## Density and lattice parameter a for crystals of space group P4/mmm that contain silicon

We calculated the density and lattice parameter a of 6 crystals of space group P4/mmm that contain silicon. The method was revPBE, and the program was SIESTA. The results are in the table. The mean atomic mass came from the formula alone, not from the calculations.

```
crystal     mean atomic mass (u)  density (g/cm³)  a (Å)
ZrNiSi2                    51.52            5.779   3.96
BaIn4Si3                   85.11            5.192   4.81
Ti2SiPb3O9                 59.29            8.136   3.95
TiNiSi2                    40.68            5.167   3.83
CoNiSi4                    38.33            4.815   3.83
HfNiSi2                    73.34            8.355   3.94
```

Mean atomic mass and lattice parameter a tended to rise together. A higher mean atomic mass usually came with a larger lattice parameter a. Compare HfNiSi2 with ZrNiSi2. The mean atomic mass of HfNiSi2 was 73.34 u, that of ZrNiSi2 was 51.52 u. The lattice parameter a came to 3.94 Å and 3.96 Å. So the lattice parameter a of HfNiSi2 was smaller, against the tendency. Consider TiNiSi2 3.83 Å, ZrNiSi2 3.96 Å, HfNiSi2 3.94 Å. Only one element changed, moving down a group. The lattice parameter a rose at some steps and fell at others.